Volume per atom and density in a set of crystals of space group C2/m

Here are 8 crystals of space group C2/m. The columns show volume per atom and density. These are calculated values. The method is PBEsol, and the program is VASP. The mean atomic mass is known from the formula alone. The calculations do not produce it.

| crystal | volume per atom (Å³) | density (g/cm³) | mean atomic mass (u) |
|---|---|---|---|
| Li2FeO3 | 7.96 | 4.1 | 19.6 |
| Co2NiSi6 | 12.59 | 5.1 | 38.3 |
| Y2AlCu3O6 | 13.21 | 5.1 | 41.0 |
| AlInCu2O4 | 11.80 | 5.9 | 41.6 |
| InCu2 | 14.76 | 9.1 | 80.6 |
| Hf6C5 | 13.34 | 12.8 | 102.8 |
| Ge3Bi2Te3Se3 | 27.56 | 6.9 | 114.1 |
| Ti2W3 | 15.63 | 13.8 | 129.5 |

A higher mean atomic mass mostly goes with a larger volume per atom. The link is not strict. An exception is AlInCu2O4 compared with Co2NiSi6. Its mean atomic mass is higher: 41.6 u versus 38.3 u. Its volume per atom is smaller: 11.80 Å³ versus 12.59 Å³.

Keep one limit in mind. The calculations do not show which crystals can be made. Some exist only in theory.